This table covers 13 films that contain silver. The columns give minimum direct gap, ionisation energy and electron affinity, calculated with r2SCAN in VASP. Before these calculations, the structures had been relaxed with PBEsol.

```
crystal,crystal structure,film,minimum direct gap (eV),ionisation energy (eV),electron affinity (eV)
AgF(001),rock salt,4.9 Å,1.720,6.00,5.3
YAgTe2(100),P-42_1m,10.4 Å,0.830,5.44,4.6
Ag2GeS3(100),Cmc2_1,11.7 Å,1.440,5.78,4.3
AgAuSe2(010),–,"8 Å, Ag at the surface",0.361,4.56,4.3
CoAgO2(11-20),R-3m,8.5 Å,0.508,4.77,4.3
AgBiPI(11-20),R3m,8.1 Å,1.175,5.06,4.2
Ag2S(100),Cmcm,7.0 Å,1.544,5.09,4.0
AgHF2(11-20),R-3m,9.3 Å,2.181,5.94,3.8
Na3Ag2Cl5(001),–,"14 Å, Ag at the surface",3.589,5.97,3.7
GaAgSe2(110),I-42d,4.2 Å,2.715,6.25,3.7
Li9AgO5(311),–,"14 Å, Ag at the surface",1.333,4.71,3.4
AgAsO2(001),C2,12.6 Å,2.754,5.25,2.7
Li2AgCl3(010),Immm,13.1 Å,3.540,5.81,2.3
```

Na3Ag2Cl5(001) has the largest minimum direct gap in the table, 3.589 eV. The smallest minimum direct gap belongs to AgAuSe2(010), with 0.361 eV. Sorted by minimum direct gap, the crystals show a mostly rising ionisation energy. A crystal with a larger minimum direct gap usually has a higher ionisation energy. AgAsO2(001) and AgF(001) break the trend. The minimum direct gap is larger for AgAsO2(001) (2.754 eV) than for AgF(001) (1.720 eV). The ionisation energy is lower for AgAsO2(001) (5.25 eV) than for AgF(001) (6.00 eV).